Basal-plane Drude plasma energy, formation energy and elastic constant C33 for a set of crystals of space group P4/mmm

Here are the basal-plane Drude plasma energy, formation energy and elastic constant C33 I calculated for 6 crystals of space group P4/mmm, using PBEsol as implemented in the unnamed code.

\begin{tabular}{lrrr}
\hline
crystal & basal-plane Drude plasma energy (eV) & formation energy (eV/atom) & C33 (GPa) \\
\hline
Ta2AlCu & 5.542 & -0.0643 & 247 \\
TaCo2Ru & 5.038 & -0.2330 & 412 \\
Al2Ni3Cu & 6.213 & -0.4632 & 217 \\
Al3CuRu2 & 5.677 & -0.5658 & 316 \\
TiAl2Rh & 5.180 & -0.6373 & 216 \\
ScTiN2 & 5.927 & -1.9759 & 529 \\
\hline
\end{tabular}

I looked for a link between the formation energy and the elastic constant C33, but within this table there is none that stands out. The elastic constant C33 ranges from 216 GPa for TiAl2Rh up to 529 GPa for ScTiN2. If you separate out the 3 crystals that contain copper, their mean elastic constant C33 is 260 GPa, against 386 GPa for the remaining ones.